Table of density, elastic constant C13 and elastic constant C44 for crystals that contain sulfur

For 13 crystals that contain sulfur I computed density, elastic constant C13 and elastic constant C44 at the Stillinger-Weber level in LAMMPS. The table gives the values.

```
crystal	density (g/cm³)	C13 (GPa)	C44 (GPa)
Zn4TeSe2S (I-4)	5.106	58	39
Zn6Te3Se2S (P3m1)	5.309	52	28
CdHg2S3 (I-4m2)	6.742	51	34
ZnHg3S4 (P6_3mc)	6.961	50	19
ZnCd2HgS4 (P-4m2)	5.462	49	33
Hg8SeS7 (P3m1)	7.773	47	21
ZnCd2S3 (I-4m2)	4.649	46	34
Zn3CdTe2SeS (P3m1)	5.409	46	27
Hg4SeS3 (P3m1)	7.854	45	20
Hg4TeSe2S (P-42m)	8.115	43	22
Cd4HgS5 (I-4)	5.407	42	43
Hg5Te2Se2S (R3m)	8.137	36	16
Hg8Te4Se3S (P3m1)	8.145	35	15
```

Of all the crystals, Hg8Te4Se3S has the highest density, at 8.145 g/cm³, and ZnCd2S3 has the lowest, at 4.649 g/cm³. As a rule, the density is lower where the elastic constant C44 is higher, though not in every case. This does not hold for Hg4TeSe2S and ZnHg3S4. Although Hg4TeSe2S has the higher elastic constant C44 (22 GPa against 19 GPa), its density of 8.115 g/cm³ is higher than that of ZnHg3S4, 6.961 g/cm³. I also find the tendency broken by CdHg2S3 and Zn6Te3Se2S. The elastic constant C44 of CdHg2S3 is higher, 34 GPa compared with 28 GPa, but its density of 6.742 g/cm³ is higher than the 5.309 g/cm³ of Zn6Te3Se2S. The 9 crystals that contain mercury have a mean density of 7.177 g/cm³. The others have a mean of 5.118 g/cm³.